The table below lists the minimum optical phonon frequency, density and maximum zone-centre phonon frequency without LO shift of 8 crystals that contain boron, calculated with PET-OMat-S in UPET 0.3.1.

| crystal | structure | min. optical phonon at Γ (cm⁻¹) | density (g/cm³) | max. phonon at Γ, no LO shift (cm⁻¹) |
|---|---|---|---|---|
| AlGaBP3 | P3m1 | 83 | 3.13 | 701.1 |
| AlIn2B3N6 | P31m | -150 | 5.21 | 1087.1 |
| In2BN3 | P3m1 | -250 | 6.15 | 1195.2 |
| Sc2GaBBi4 | P3m1 | -26 | 6.55 | 438.7 |
| CoNi3B4 | Pm | 178 | 7.25 | 754.6 |
| Ti3Ga2Pt3B | Amm2 | 19 | 11.06 | 458.9 |
| OsBC | P-6m2 | -241 | 12.38 | 1175.0 |
| PdW2B2 | Immm | 133 | 14.31 | 797.1 |

Within this set, the density does not vary in any consistent way with the minimum optical phonon frequency. The density ranges from 3.13 g/cm³ for AlGaBP3 to 14.31 g/cm³ for PdW2B2.

In the phonon frequencies listed in the table, negative values denote imaginary frequencies. An imaginary frequency indicates that the structure is not stable in this form.